Calculated formation energy, volume per atom, minimum direct gap and density of crystals of space group R32

This memo covers 8 crystals of space group R32. Their formation energy, volume per atom, minimum direct gap and density were calculated with VASP using PBEsol, and the results are tabulated below.

\begin{tabular}{lrrrr}
\hline
crystal & formation energy (eV/atom) & volume per atom (Å³) & minimum direct gap (eV) & density (g/cm³) \\
\hline
KBe2BCl2O3 & -2.39 & 16.262 & 5.704 & 2.120 \\
YGaO3 & -2.69 & 11.991 & 3.333 & 5.723 \\
Lu2YAlO6 & -3.35 & 12.963 & 3.148 & 7.197 \\
HfCdO3 & -2.57 & 13.006 & 2.591 & 8.654 \\
KLiTa2O6 & -2.71 & 12.001 & 2.523 & 6.973 \\
Sc2SnPbO6 & -2.38 & 12.924 & 1.275 & 6.576 \\
LaCo3B4O12 & -2.05 & 9.173 & 0.701 & 4.987 \\
CaZrCo2O6 & -2.14 & 9.611 & 0.309 & 5.963 \\
\hline
\end{tabular}

The minimum direct gap ranges from 0.309 eV for CaZrCo2O6 to 5.704 eV for KBe2BCl2O3. Crystals whose volume per atom is larger mostly show a larger minimum direct gap as well. This does not hold for every pair. HfCdO3 has the larger volume per atom (13.006 Å³ against 11.991 Å³ for YGaO3), yet its minimum direct gap is smaller: 2.591 eV against 3.333 eV.